Crystals that contain antimony: calculated Poisson's ratio and transverse speed of sound

The Poisson's ratio and transverse speed of sound of 17 crystals that contain antimony are tabulated below. I obtained them from calculations with PBE, carried out in the unnamed plane-wave code.

\begin{tabular}{lrrr}
\hline
crystal & structure & Poisson's ratio & transverse speed of sound (km/s) \\
\hline
Y2NiPtSb2 & P-4m2 & 0.2715 & 2.5 \\
Ga7Sb3AsP3 & R3 & 0.2300 & 2.8 \\
La4Bi3Sb & Pm-3m & 0.2688 & 1.9 \\
Ga3SbAs2 & I-4m2 & 0.2338 & 2.6 \\
In4SbAsP2 & R3m & 0.2880 & 2.2 \\
Ga3In2Sb5 & C2 & 0.2535 & 2.1 \\
Ga7Sb3As2P2 & P1 & 0.2318 & 2.7 \\
AlInSbP & Cm & 0.2668 & 2.6 \\
Al4SbAsP2 & Pm & 0.2561 & 3.5 \\
Y2BiSb & P4/mmm & 0.2533 & 2.2 \\
InSb & Cmcm & 0.2851 & 1.6 \\
AlGa5Sb2As4 & P1 & 0.2336 & 2.7 \\
AlIn3Sb2P2 & Cm & 0.2671 & 2.4 \\
NbSbO4 & Pnna & 0.3620 & 2.0 \\
GaIn2Sb2P & P3m1 & 0.2701 & 2.2 \\
InCu2Sb & P-6m2 & 0.3242 & 2.0 \\
Al2SbAs & R3m & 0.2528 & 2.9 \\
\hline
\end{tabular}

Crystals with a higher Poisson's ratio tend to have a lower transverse speed of sound, though not in every case. Not every crystal fits. Compared with Ga3In2Sb5, Y2NiPtSb2 has a higher Poisson's ratio (0.2715 versus 0.2535) but a higher transverse speed of sound (2.5 km/s versus 2.1 km/s). A further counterexample is In4SbAsP2 compared with La4Bi3Sb. The Poisson's ratio of In4SbAsP2 is higher (0.2880 vs. 0.2688), while its transverse speed of sound of 2.2 km/s is higher than the 1.9 km/s I computed for La4Bi3Sb.

These calculations do not show whether all of these crystals can be made. Some of them exist only on paper.